**Elastic constant C11, c-axis Drude plasma energy, shear modulus and elastic constant C13 across a set of crystals of the WC type**

Using the unnamed code with r2SCAN, the elastic constant C11, c-axis Drude plasma energy, shear modulus and elastic constant C13 were calculated for 9 crystals of the WC type, and the results are collected in the table below.

| crystal | C11 (GPa) | c-axis Drude plasma energy (eV) | shear modulus (GPa) | C13 (GPa) |
|---|---|---|---|---|
| WC | 737 | 3.06 | 297 | 174.9 |
| WN | 684 | 8.79 | 181 | 282.9 |
| VN | 672 | 1.46 | 280 | 131.0 |
| MoC | 650 | 3.78 | 256 | 164.3 |
| MoN | 635 | 8.55 | 179 | 240.4 |
| WP | 401 | 6.75 | 157 | 173.8 |
| AuRu | 327 | 6.77 | 57 | 169.0 |
| NbP | 277 | 2.63 | 119 | 145.0 |
| NbAs | 239 | 2.42 | 104 | 133.7 |

On the whole, the c-axis Drude plasma energy tends to be higher where the elastic constant C13 is higher. WC departs from this tendency: its elastic constant C13 is higher than that of AuRu (174.9 GPa against 169.0 GPa), yet its c-axis Drude plasma energy is lower (3.06 eV against 6.77 eV). With 174.9 GPa and 173.8 GPa, WC and WP are very close in elastic constant C13. Their c-axis Drude plasma energy, however, is 3.06 eV for WC and 6.75 eV for WP.